Below are the effective electron mass and band gap of 10 crystals that contain oxygen. They come from rev-vdW-DF2 calculations in Quantum ESPRESSO 7.5.

```
crystal    structure  electron mass (mₑ)  band gap (eV)
ScHO2         Cmc2_1                1.71           4.43
Ge3SnO6           R3                1.28           2.96
GeSiO3           R-3                0.96           2.89
ZnSn3O4          R3m                0.63           1.21
BaPbO2        Pmc2_1                0.62           1.57
CuBiO2          Pma2                0.61           0.97
BaO        rock salt                0.50           1.97
GeSnO2          Aem2                0.43           1.54
MgSnO2          Aem2                0.39           1.17
MgZn2SnO4         Cm                0.24           0.94
```

The largest band gap in the table belongs to ScHO2 (4.43 eV). The smallest band gap belongs to MgZn2SnO4 (0.94 eV). Crystals with a larger effective electron mass tend to have a larger band gap. ZnSn3O4 and BaO go against this trend. The effective electron mass of ZnSn3O4 is larger (0.63 mₑ against 0.50 mₑ). Yet its band gap is smaller: 1.21 eV against 1.97 eV. CuBiO2 and GeSnO2 form another counterexample. The effective electron mass of CuBiO2 is larger (0.61 mₑ against 0.43 mₑ), while its band gap is smaller (0.97 eV against 1.54 eV).